We report here the density of states near the Fermi level and formation energy of 7 crystals of space group Amm2, as calculated at the r2SCAN level in GPAW 26.7.0. The column for mean atomic mass requires no calculation, since it is fixed by the formula of each crystal.

```
crystal    mean atomic mass (u)  DOS within 0.2 eV of the Fermi level (states/eV per atom)  formation energy (eV/atom)
Cu5RhMo2                     77                                                       0.72                       0.258
TaWMo                       154                                                       0.45                      -0.116
ScSn2BiO6                    59                                                       0.41                      -1.685
In2Cu3Ag                     88                                                       0.23                       0.044
NiPd5Ge3                     90                                                       0.23                      -0.482
IrWO5                        65                                                       0.23                      -1.513
Al3CoNiPt                    66                                                       0.23                      -0.739
```

The highest formation energy in the table is that of Cu5RhMo2 (0.258 eV/atom), and the lowest is that of ScSn2BiO6 (-1.685 eV/atom). A higher mean atomic mass is, on the whole, accompanied by a higher formation energy. This tendency is not without exceptions. TaWMo has a higher mean atomic mass than Cu5RhMo2 (154 u against 77 u), yet its formation energy is lower (-0.116 eV/atom against 0.258 eV/atom).